### The surface energy relative to the bulk and H2 and ionisation energy of films with (110) faces

This section collects the surface energy relative to the bulk and H2 and ionisation energy of 6 films with (110) faces. Every value was obtained from PBEsol calculations carried out in GPAW 26.7.0.

```
crystal    crystal structure              film  surface energy against bulk and H2 (J/m²)  ionisation energy (eV)
C(110)               diamond  10.1 Å, H-capped                                     -0.785                     3.1
SnC(110)         zinc blende   7.1 Å, H-capped                                     -0.221                     4.5
Si(110)                 C2/m  10.2 Å, H-capped                                      0.140                     4.8
SiGe(110)        zinc blende   5.9 Å, H-capped                                      0.255                     4.7
Ge(110)                 Ia-3   7.4 Å, H-capped                                      0.413                     4.4
GeSn(110)        zinc blende   8.7 Å, H-capped                                      0.431                     4.5
```

Here the ionisation energy varies without any evident dependence on the surface energy relative to the bulk and H2.